### Calculated density and mean nearest-neighbour distance of crystals of space group R-3m

The following table gives 11 crystals of space group R-3m together with their density and mean nearest-neighbour distance, as obtained from PW91 calculations run in VASP 6.6.1. The mean atomic mass in the table is not a calculated result. It follows directly from the chemical formula.

```
crystal	density (g/cm³)	mean atomic mass (u)	mean nearest-neighbour distance (Å)
Bi	9.418	208.98	3.12
Sb	6.344	121.76	2.96
NbMo	8.957	94.43	2.75
FePd	9.674	81.13	2.68
CuMo	9.294	79.75	2.68
ZrWN2	11.303	75.77	2.22
Sr2N	3.508	63.08	2.61
Cs2Ga2SO3	4.403	60.67	2.32
NaCrSe2	4.595	58.23	2.67
Cs2Sc2SO3	3.269	54.47	2.46
LiGaO2	4.922	27.17	2.06
```

The mean nearest-neighbour distance is largest for Bi (3.12 Å) and smallest for LiGaO2 (2.06 Å). If you sort the table by mean atomic mass, you will find that a higher mean atomic mass generally means a larger mean nearest-neighbour distance. Not every pair follows this pattern. Compare ZrWN2 and NaCrSe2: ZrWN2 has the higher mean atomic mass, 75.77 u to 58.23 u, and still its mean nearest-neighbour distance, 2.22 Å, is smaller than the 2.67 Å of NaCrSe2.